**Computed values of elastic constant C11 and shear modulus in crystals of space group R-3m**

MACE 0.3.16 was used with MACE-MPA-0 to calculate elastic constant C11 and shear modulus. The calculations cover 12 crystals of space group R-3m. The table below gives the results.

| crystal | C11 (GPa) | shear modulus (GPa) |
|---|---|---|
| Cd2PI | 74.1 | 13 |
| Li4MgP2 | 76.0 | 15 |
| MgZrBi2 | 83.1 | 20 |
| Y4GaAgHg2 | 101.5 | 25 |
| GaAuS2 | 94.1 | 25 |
| Mo3Sb2 | 134.4 | 31 |
| Ni3PtSi8 | 190.3 | 36 |
| Al5Ni2 | 125.4 | 37 |
| Al4NiHg | 137.2 | 37 |
| Fe3Pd2 | 243.1 | 49 |
| Mg4SnO5 | 249.0 | 55 |
| TiPbN2 | 279.6 | 73 |

The shear modulus ranges from 13 GPa for Cd2PI to 73 GPa for TiPbN2. The elastic constant C11 and the shear modulus mostly rise together. Where the elastic constant C11 is higher, the shear modulus is usually higher too. Ni3PtSi8 and Al5Ni2 are an example of an exception. Although the elastic constant C11 of Ni3PtSi8 is higher, at 190.3 GPa against 125.4 GPa, its shear modulus is lower, at 36 GPa against 37 GPa.